# Comparing crystals of space group P-3m1 by elastic constant C11, transverse speed of sound and mean nearest-neighbour distance

For 14 crystals of space group P-3m1 we calculated the elastic constant C11, transverse speed of sound and mean nearest-neighbour distance with PET-MAD-S 1.6 in UPET 0.3.1, and the results are in the table below.

| crystal | C11 (GPa) | transverse speed of sound (km/s) | mean nearest-neighbour distance (Å) |
|---|---|---|---|
| V2In4O7 | 67.11 | 1.58 | 1.972 |
| AlAuSn2 | 97.25 | 1.65 | 2.765 |
| CuAuSn2 | 111.81 | 1.66 | 2.685 |
| LiSbTe2 | 54.91 | 1.74 | 3.029 |
| SrHfBr2 | 97.19 | 2.01 | 2.961 |
| Hf2TiSi3 | 192.89 | 2.50 | 2.595 |
| AlCu2Ru | 247.50 | 2.75 | 2.586 |
| Al2W4CN | 334.99 | 2.86 | 2.310 |
| YIn2N3 | 322.32 | 3.56 | 2.357 |
| SiGe | 148.56 | 3.58 | 2.395 |
| YGa2N3 | 380.72 | 3.75 | 2.201 |
| SrHfB2C2 | 482.78 | 4.53 | 2.023 |
| TiNb2C3 | 450.81 | 4.89 | 2.212 |
| YAl2N3 | 404.84 | 5.23 | 2.141 |

There is a rough trend that the transverse speed of sound is higher where the elastic constant C11 is higher. The trend breaks for AlAuSn2 and LiSbTe2. AlAuSn2 has an elastic constant C11 of 97.25 GPa and LiSbTe2 one of 54.91 GPa, yet the transverse speed of sound is 1.65 km/s for AlAuSn2 and 1.74 km/s for LiSbTe2, so lower for AlAuSn2. Replacing one element by the next one down its group lowers the transverse speed of sound each time (YAl2N3 5.23 km/s, YGa2N3 3.75 km/s, YIn2N3 3.56 km/s).